We look at the volume per atom and density of 13 crystals with the zinc-blende structure. The numbers are calculated, not measured. The method is CHGNet 0.3.0, and the program is the chgnet package. Unlike the other columns, the mean atomic mass is not computed. It is taken from the formula.

| crystal | mean atomic mass (u) | volume per atom (Å³) | density (g/cm³) |
|---|---|---|---|
| TaGe | 126.8 | 25.920 | 8.1 |
| InN | 64.4 | 16.108 | 6.6 |
| CoN | 36.5 | 9.646 | 6.3 |
| GeC | 42.3 | 12.207 | 5.8 |
| GaSb | 95.7 | 30.006 | 5.3 |
| TlBr | 142.1 | 53.573 | 4.4 |
| SiSn | 73.4 | 27.793 | 4.4 |
| BeSe | 44.0 | 17.278 | 4.2 |
| GaP | 50.3 | 20.821 | 4.0 |
| TiGe | 60.2 | 25.945 | 3.9 |
| AlAs | 51.0 | 23.565 | 3.6 |
| BeO | 12.5 | 7.006 | 3.0 |
| BeS | 20.5 | 14.530 | 2.3 |

The largest volume per atom in the table is that of TlBr. The smallest is that of BeO. Crystals with a larger volume per atom mostly have a higher mean atomic mass as well. This is a tendency, not a strict rule. An exception appears with SiSn and TaGe. Of the two, SiSn has the larger volume per atom: 27.793 Å³ versus 25.920 Å³. Its mean atomic mass, however, is lower: 73.4 u versus 126.8 u. Consider the 3 crystals that contain beryllium. Their volume per atom averages 12.938 Å³. For all other crystals, the average is 24.558 Å³.